# Crystals of space group P-3m1 that contain selenium: band gap and lattice parameter a

Listed: 6 crystals of space group P-3m1 that contain selenium, with their band gap and lattice parameter a from HSE06 calculations in the unnamed plane-wave code.

```
crystal,band gap (eV),a (Å)
MgPb2SeS2,0.8,4.068
MgCdSe2,1.6,3.929
La2Se3,2.5,4.828
CaCu2Se2,1.8,4.114
CdPb2SeS2,1.2,4.144
HgPb2SeS2,0.7,4.175
```

Band gap: maximum 2.5 eV (La2Se3), minimum 0.7 eV (HgPb2SeS2). There is no clear relation between the band gap and the lattice parameter a of these crystals. Average band gap of the 3 crystals that contain lead: 0.9 eV. Of the others: 2.0 eV.